Calculated mean nearest-neighbour distance and density for crystals of space group Cm that contain oxygen

For 8 crystals of space group Cm that contain oxygen, mean nearest-neighbour distance and density were calculated with CHGNet 0.3.0+D3(BJ) in the chgnet package and are given in the table. The mean atomic mass came from the formula, not from the calculations.

| crystal | mean nearest-neighbour distance (Å) | mean atomic mass (u) | density (g/cm³) |
|---|---|---|---|
| MgZn3O4 | 1.98 | 35.56 | 4.9 |
| Hf2TiVO8 | 1.90 | 48.65 | 6.1 |
| NaLi3Ta2Nb2O12 | 1.91 | 39.18 | 4.4 |
| Zr2TiPb3O9 | 2.08 | 66.39 | 7.8 |
| ScAl3O6 | 1.87 | 22.19 | 3.8 |
| Zn5CdO6 | 2.00 | 44.61 | 5.8 |
| Cu5Ag3O4 | 1.90 | 58.78 | 6.9 |
| SiGeN2O | 1.72 | 28.95 | 3.8 |

On the whole, a higher mean atomic mass went with a higher density in this table. Against this tendency, NaLi3Ta2Nb2O12 had a higher mean atomic mass than MgZn3O4 (39.18 u and 35.56 u) but a lower density (4.4 g/cm³ and 4.9 g/cm³). Even though its atoms were heavier, NaLi3Ta2Nb2O12 was less dense than MgZn3O4. The reason was the larger volume per atom of NaLi3Ta2Nb2O12, 14.84 Å³ compared with 12.05 Å³, since density equals mean atomic mass over volume per atom.